**Results for films with (100) faces: work function and density of states near the Fermi level**

The table below lists the work function and density of states near the Fermi level of 13 films with (100) faces. All values were calculated with r2SCAN in GPAW 26.7.0. Lattice and atomic positions were taken from an earlier relaxation carried out with PBE.

```
crystal       crystal structure    film  work function (eV)  DOS within 0.2 eV of the Fermi level (states/eV per atom)
YB4(100)                 P4/mbm  14.2 Å                 3.7                                                        0.2
WMo(100)                   Cmmm  11.1 Å                 3.9                                                        0.9
LaAl3Cu(100)               I4mm   8.6 Å                 4.0                                                        0.6
Sn(100)                I4_1/amd  14.8 Å                 4.2                                                        0.5
TiPt(100)                  Pmma  11.6 Å                 4.3                                                        1.0
Al4CuPt(100)               I422   9.2 Å                 4.3                                                        0.3
Al3Ga(100)               P2_1/m  19.9 Å                 4.3                                                        0.4
Cu6Pt(100)                 C2/m   4.3 Å                 4.7                                                        0.4
NiIrGe2(100)             Pmn2_1   3.6 Å                 4.8                                                        0.7
MoAs(100)                  Pnma   6.1 Å                 4.9                                                        0.7
WSiGe(100)                 I4mm   9.9 Å                 4.9                                                        0.6
IrSi(100)                  Pnma  11.1 Å                 5.0                                                        0.6
NiRuSi4(100)               C2/m  12.5 Å                 5.1                                                        0.3
```

In the work function column, the top value is found for NiRuSi4(100) and the bottom value for YB4(100), 5.1 eV and 3.7 eV respectively. For this set of crystals, knowing the work function says little about the density of states near the Fermi level. If only the 3 crystals that contain silicon are taken, the mean work function is 5.0 eV. For the crystals that remain it is 4.3 eV.